# Computed electron affinity and minimum direct gap for a set of sheets that contain sulfur

For 7 sheets that contain sulfur, the table gives the electron affinity and minimum direct gap as calculated with PBE+D3. The calculations were run in SIESTA 5.4.2.

| crystal | form | electron affinity (eV) | minimum direct gap (eV) |
|---|---|---|---|
| LaBiS2O | single layer | 4.345 | 0.92 |
| ZnGa2S4 | single layer | 3.845 | 1.44 |
| Bi2S3 | parallel, S over Bi | 5.449 | 0.84 |
| SiS2 | 2 layers | 3.099 | 3.21 |
| Sb2S3 | 2 layers | 5.192 | 0.51 |
| In2S3 | single layer | 5.717 | 1.23 |
| GaS | single layer | 3.526 | 2.72 |

In this table, a larger minimum direct gap mostly goes along with a smaller electron affinity. This does not hold for In2S3 and Sb2S3. Although In2S3 has the larger minimum direct gap of the two (1.23 eV against 0.51 eV), its electron affinity is larger, at 5.717 eV against 5.192 eV. The largest electron affinity in the table belongs to In2S3 (5.717 eV), and the smallest to SiS2 (3.099 eV).